Here we look at 9 crystals of space group P-3m1. Their elastic constant C12 and mean nearest-neighbour distance, given in the table, come from calculations with EAM carried out in LAMMPS 22 Jul 2025.

| crystal | C12 (GPa) | mean nearest-neighbour distance (Å) |
|---|---|---|
| Fe3Co2Pt | 170.59 | 2.4397 |
| Fe3Co2Pd | 137.46 | 2.4664 |
| TaMo2 | 174.53 | 2.7577 |
| Fe3Co2Ni | 120.94 | 2.4544 |
| Co2Ni9Pt | 139.66 | 2.4811 |
| CoNi2 | 126.63 | 2.4921 |
| Fe2Co3Pt | 175.81 | 2.4233 |
| Ta3Cu2 | 164.88 | 2.5727 |
| Fe8Ni3Pt | 108.94 | 2.5252 |

The elastic constant C12 is highest for Fe2Co3Pt, at 175.81 GPa, and lowest for Fe8Ni3Pt, at 108.94 GPa. No clear connection between the mean nearest-neighbour distance and the elastic constant C12 can be read from these values. Along Fe3Co2Ni 120.94 GPa, Fe3Co2Pd 137.46 GPa, Fe3Co2Pt 170.59 GPa, where only one element is exchanged for its heavier neighbour in the same group, the elastic constant C12 goes up each time. Taking the 4 crystals that contain nickel as one group, we find a mean elastic constant C12 of 124.04 GPa, and for all other crystals 164.65 GPa.